Computed minimum direct gap, effective electron mass and effective hole mass for crystals that contain sulfur

The table that follows reports the minimum direct gap, effective electron mass and effective hole mass of 8 crystals that contain sulfur, each calculated with vdW-DF-cx in SIESTA 5.4.2. Before these calculations, the structures had been relaxed with PBE.

| crystal | minimum direct gap (eV) | electron mass (mₑ) | hole mass (mₑ) |
|---|---|---|---|
| Lu2ZrS2N2 (P-6m2) | 1.1 | 0.550 | 0.232 |
| KNa2S3 (Amm2) | 1.6 | 0.491 | 1.438 |
| Hf3TiS8 (P-4m2) | 0.3 | 0.176 | 0.284 |
| La4S3N2 (Pnnm) | 1.6 | 0.932 | 1.148 |
| Zn2CdHgS4 (P3m1) | 0.7 | 0.103 | 0.308 |
| Zr3HfS8 (P-4m2) | 0.8 | 0.176 | 0.369 |
| ZrHf3S8 (P-4m2) | 0.6 | 0.480 | 0.370 |
| Y2ZrS2N2 (P-6m2) | 0.8 | 0.652 | 0.234 |

For the 3 crystals that contain hafnium, the mean minimum direct gap comes to 0.6 eV, against 1.2 eV for all others. As a rule, though not without exceptions, a larger minimum direct gap goes along with a larger effective electron mass in this set. The trend does not hold for KNa2S3 and Y2ZrS2N2. Although the minimum direct gap of KNa2S3, 1.6 eV, is larger than that of Y2ZrS2N2, 0.8 eV, its effective electron mass is smaller, at 0.491 mₑ against 0.652 mₑ.